# Distance to the site's neighbours and maximum atomic spin moment of zinc-doped crystals

Table entries give the distance to the site's neighbours and maximum atomic spin moment for 9 zinc-doped crystals. These values come from PBEsol calculations carried out in the unnamed code.

```json
[
  {"crystal": "AlIn2Cu3O6", "crystal structure": "C2/m", "defect": "Zn-doped, cell of 36 atoms", "mean distance to neighbours (Å)": 2.111, "max. spin moment of an atom (μB)": 0.1},
  {"crystal": "GaAgO2", "crystal structure": "Pna2_1", "defect": "Zn-doped, cell of 32 atoms", "mean distance to neighbours (Å)": 1.952, "max. spin moment of an atom (μB)": 0.1},
  {"crystal": "Al3Ga2InN6", "crystal structure": "Cm", "defect": "Zn-doped, cell of 48 atoms", "mean distance to neighbours (Å)": 2.009, "max. spin moment of an atom (μB)": 0.2},
  {"crystal": "SiO2", "crystal structure": "I-42d", "defect": "Zn-doped, cell of 24 atoms", "mean distance to neighbours (Å)": 1.871, "max. spin moment of an atom (μB)": 0.3},
  {"crystal": "Sc5Co4Ni", "crystal structure": "P4/mmm", "defect": "Zn-doped, cell of 40 atoms", "mean distance to neighbours (Å)": 2.733, "max. spin moment of an atom (μB)": 0.5},
  {"crystal": "Mn4Al11", "crystal structure": "P-1", "defect": "Zn-doped, cell of 30 atoms", "mean distance to neighbours (Å)": 2.700, "max. spin moment of an atom (μB)": 1.3},
  {"crystal": "FeNi", "crystal structure": "R-3m", "defect": "Zn-doped, cell of 32 atoms", "mean distance to neighbours (Å)": 2.508, "max. spin moment of an atom (μB)": 2.4},
  {"crystal": "FeCo2Si", "crystal structure": "Heusler", "defect": "Zn-doped, cell of 32 atoms", "mean distance to neighbours (Å)": 2.467, "max. spin moment of an atom (μB)": 2.7},
  {"crystal": "LiMnAs", "crystal structure": "P4/nmm", "defect": "Zn-doped, cell of 24 atoms", "mean distance to neighbours (Å)": 2.774, "max. spin moment of an atom (μB)": 3.3}
]
```

- The 3 crystals that contain oxygen have a mean maximum atomic spin moment of 0.2 μB. For the others, the mean is 1.7 μB.
- In general, the maximum atomic spin moment rises with the distance to the site's neighbours, though not in every case.
- The tendency does not hold for Zn-doped Sc5Co4Ni and Zn-doped FeCo2Si: Zn-doped Sc5Co4Ni has the larger distance to the site's neighbours, 2.733 Å against 2.467 Å, but a smaller maximum atomic spin moment, 0.5 μB against 2.7 μB.